This entry collects lattice parameter a and lattice parameter b of 7 crystals of space group F222 that contain germanium. We calculated everything with PBEsol, using GPAW 26.7.0.

| crystal | a (Å) | b (Å) |
|---|---|---|
| LaFePdGe2 | 5.9803 | 6.00 |
| TiVGe4 | 4.9048 | 8.42 |
| HfTiSi2Ge2 | 4.9886 | 8.52 |
| TiTaGe4 | 4.9915 | 8.58 |
| ZrVGe4 | 5.0312 | 8.61 |
| ScTaGe4 | 5.1011 | 8.70 |
| LuVGe4 | 5.0984 | 8.71 |

The lattice parameter a runs from 4.9048 Å for TiVGe4 up to 5.9803 Å for LaFePdGe2. Sorting by lattice parameter b leaves the lattice parameter a column without any clear trend. On average, the lattice parameter a is 4.9616 Å for the 3 crystals that contain titanium and 5.3027 Å for the others.